# Crystals that contain osmium: density and volume per atom

The following table contains density and volume per atom for 9 crystals that contain osmium. The values were calculated with Quantum ESPRESSO 7.5 at the PBE level. Mean atomic masses are obtained from the formulas alone and were not calculated.

```
crystal     structure  density (g/cm³)  mean atomic mass (u)  volume per atom (Å³)
LiOsO3           R-3c            8.097                  49.0                 10.06
TiOs        CsCl type           13.352                 119.0                 14.81
Ta2OsW        Heusler           18.501                 184.0                 16.51
OsSi            P2_13           13.220                 109.2                 13.71
Nb3Os           Pm-3n           11.337                 117.2                 17.17
TaOsSb2O8         I-4            7.827                  61.9                 13.13
LuYMgOs         F-43m            9.272                 119.6                 21.42
Rb2LiOs2O6        R-3            6.521                  59.5                 15.15
Na2LiOs2O6        R-3            7.107                  48.1                 11.24
```

The mean atomic mass is mostly higher where the volume per atom is larger. This tendency is not followed by Rb2LiOs2O6 and OsSi. Although Rb2LiOs2O6 has the larger volume per atom (15.15 Å³ against 13.71 Å³), its mean atomic mass is lower (59.5 u against 109.2 u). Of all entries, the volume per atom is largest for LuYMgOs (21.42 Å³) and smallest for LiOsO3 (10.06 Å³). Averaged over the 4 crystals that contain oxygen, the volume per atom is 12.39 Å³. For the other crystals the average is 16.72 Å³.